### Computed change in volume per atom and distance to the site's neighbours for germanium-doped crystals that contain phosphorus

For 18 germanium-doped crystals that contain phosphorus, the change in volume per atom and distance to the site's neighbours were calculated with PBEsol using VASP 6.6.1, and the results are given in the table.

```
crystal     crystal structure                                                                defect  change in volume (%)  mean distance to neighbours (Å)
GaB5As3P3                P3m1                                            Ge-doped, cell of 36 atoms                 3.352                            2.326
Al2B3P5                    Cm                                            Ge-doped, cell of 30 atoms                 3.345                            2.324
AlB3Sb2P2                Cmm2                                            Ge-doped, cell of 32 atoms                 3.133                            2.558
Ga5InAs4P2               P3m1                                            Ge-doped, cell of 36 atoms                 0.769                            2.501
In5AsP4                   R3m                                            Ge-doped, cell of 30 atoms                 0.697                            2.584
AlGa5As4P2               Pmm2                                            Ge-doped, cell of 24 atoms                 0.678                            2.444
ZnSiAsP                    Cc                                            Ge-doped, cell of 32 atoms                 0.618                            2.379
B3PN2                    P3m1                                            Ge-doped, cell of 24 atoms                 0.608                            1.951
Al5SbAs2P2                R3m                                            Ge-doped, cell of 30 atoms                 0.439                            2.496
Al4Sb3P                  Pmm2     Ge-doped, +2% biaxial strain in the (001) plane, cell of 32 atoms                 0.368                            2.503
AlGaAsP                   R3m                                            Ge-doped, cell of 28 atoms                 0.344                            2.428
AgP2                   P2_1/c                                            Ge-doped, cell of 24 atoms                 0.334                            2.471
Al2GaAs2P                P3m1                                            Ge-doped, cell of 24 atoms                 0.316                            2.450
Al2AsP                    R3m                                            Ge-doped, cell of 28 atoms                 0.280                            2.436
Ga3As2P                    Cm                                            Ge-doped, cell of 24 atoms                 0.064                            2.423
Al2GaP3                  C222                                            Ge-doped, cell of 24 atoms                 0.022                            2.387
Al3SbAsP                 P3m1  Ge-doped, +2.4% biaxial strain in the (0001) plane, cell of 24 atoms                −0.296                            2.479
InBP2                    P3m1                                            Ge-doped, cell of 36 atoms                −1.122                            2.329
```

The distance to the site's neighbours and the change in volume per atom do not appear to be related in any systematic way here.